Computed shear modulus and density for crystals of space group P6/mmm

This brief covers 10 crystals of space group P6/mmm. Their shear modulus and density, as listed in the table, were calculated with PBE in CP2K.

| crystal | shear modulus (GPa) | density (g/cm³) |
|---|---|---|
| Hf | 63.24 | 13.274 |
| TaB2 | 203.94 | 12.263 |
| HfB2 | 247.38 | 11.189 |
| WO3 | 115.79 | 6.380 |
| YB2 | 152.13 | 5.038 |
| Li2Ag | 13.26 | 4.106 |
| Sc | 27.32 | 3.046 |
| Li3As | 13.26 | 1.827 |
| Li3N | 34.83 | 1.296 |
| Li3P | 15.85 | 1.093 |

In general, the density is higher where the shear modulus is higher, although the trend is not strict. The tendency does not hold for Li3N compared with Li2Ag. Although the shear modulus of Li3N is higher, 34.83 GPa as opposed to 13.26 GPa, its density of 1.296 g/cm³ is lower than the 4.106 g/cm³ of Li2Ag.